Calculations with PBE in the unnamed plane-wave code provide the density and volume per atom of 12 crystals of two elements, which are set out in the table below. Unlike the other columns, the mean atomic mass is not calculated but simply follows from the formula of each crystal.

| crystal | structure | density (g/cm³) | mean atomic mass (u) | volume per atom (Å³) |
|---|---|---|---|---|
| Cs3Ta | Cu3Au type | 4.5 | 145 | 53.8 |
| Cs3Hf | Cu3Au type | 3.8 | 144 | 63.9 |
| CrB5 | P6/mmm | 4.3 | 18 | 6.8 |
| Zn4O | P31m | 4.7 | 56 | 19.5 |
| AlAs5 | P6/mmm | 5.2 | 67 | 21.3 |
| Al3O4 | R-3m | 3.1 | 21 | 11.0 |
| KCl | rock salt | 1.9 | 37 | 32.5 |
| Hf3N | P6_3/mmc | 13.0 | 137 | 17.6 |
| Hf3O | Cu3Au type | 12.2 | 138 | 18.7 |
| Hg2Ge3 | Pm-3m | 7.1 | 124 | 29.1 |
| PdB3 | Fd-3m | 4.7 | 35 | 12.2 |
| Ti3Ta5 | Cmmm | 12.1 | 131 | 18.0 |

- The largest volume per atom in the table is found for Cs3Hf, namely 63.9 Å³, and the smallest for CrB5, namely 6.8 Å³.
- In most cases, a crystal whose volume per atom is larger than that of another also has the higher mean atomic mass of the two, though some pairs depart from this pattern.
- KCl runs against this tendency: its volume per atom of 32.5 Å³ is larger than that of Hf3N (17.6 Å³), yet its mean atomic mass, 37 u, is lower than the 137 u found for Hf3N.
- The comparison of Hg2Ge3 with Hf3O gives a further exception. Here the larger volume per atom belongs to Hg2Ge3 (29.1 Å³, against 18.7 Å³ for Hf3O), while the mean atomic mass of Hg2Ge3, at 124 u, is lower than the 138 u found for Hf3O.